For this exercise, the Fermi velocity and density of states near the Fermi level of 10 crystals of three elements were calculated with PBE, using VASP, and collected in the table below. We took the crystal structures as previously relaxed with PBEsol. The mean atomic mass in the table was not a result of the calculations but followed directly from the formula.

```
crystal  structure  mean Fermi velocity (×10⁵ m/s)  mean atomic mass (u)  DOS within 0.2 eV of the Fermi level (states/eV per atom)
PtRhIr2     P4/mmm                             4.3                 170.6                                                       1.20
CoAu2Rh       C2/m                             2.8                 138.9                                                       1.24
TaAlRu2     P4/mmm                             4.9                 102.5                                                       0.23
Co2NiPt       P3m1                             3.6                  92.9                                                       0.87
CuBiS2        Amm2                             4.4                  84.2                                                       0.26
NbCo2Rh     P4/mmm                             3.1                  78.4                                                       0.86
GaCuSe2     P4/mmm                             7.6                  72.8                                                       0.40
MgCdSi       I-4m2                             7.0                  54.9                                                       0.47
InPN2         P3m1                             4.9                  43.5                                                       0.23
VMnC2         Amm2                             2.9                  32.5                                                       0.67
```

For the 3 entries that contain rhodium, the mean density of states near the Fermi level came to 1.10 states/eV per atom, whereas the other entries gave 0.45 states/eV per atom. As a rule, though not without exceptions, the crystals with the higher density of states near the Fermi level were those with the lower Fermi velocity. For PtRhIr2 compared with VMnC2, the tendency was reversed. The density of states near the Fermi level was 1.20 states/eV per atom against 0.67 states/eV per atom, while the Fermi velocity was 4.3 ×10⁵ m/s against 2.9 ×10⁵ m/s, so PtRhIr2 had the higher density of states near the Fermi level and still the higher Fermi velocity.